The following table brings together 9 crystals of space group R3, with transverse speed of sound and volume per atom for each, as calculated with PBE in the unnamed program.

| crystal | transverse speed of sound (km/s) | volume per atom (Å³) |
|---|---|---|
| Al3GaO6 | 5.31 | 9.07 |
| Mg2SiSnO6 | 4.34 | 10.31 |
| Ti2CoNiO6 | 3.72 | 10.32 |
| YGa3O6 | 3.26 | 11.08 |
| ScAlGaBiO6 | 3.28 | 11.25 |
| Co3IrSi4 | 3.34 | 11.63 |
| AlGaBi2O6 | 2.39 | 12.03 |
| ZnCdSn2O6 | 2.31 | 12.68 |
| LaScAlBiO6 | 2.71 | 13.58 |

The transverse speed of sound and the volume per atom tend to pull in opposite directions: where the transverse speed of sound is higher, the volume per atom is usually smaller. Co3IrSi4 and YGa3O6 go against the tendency: Co3IrSi4 has the higher transverse speed of sound of the two (3.34 km/s against 3.26 km/s), while its volume per atom is larger (11.63 Å³ against 11.08 Å³).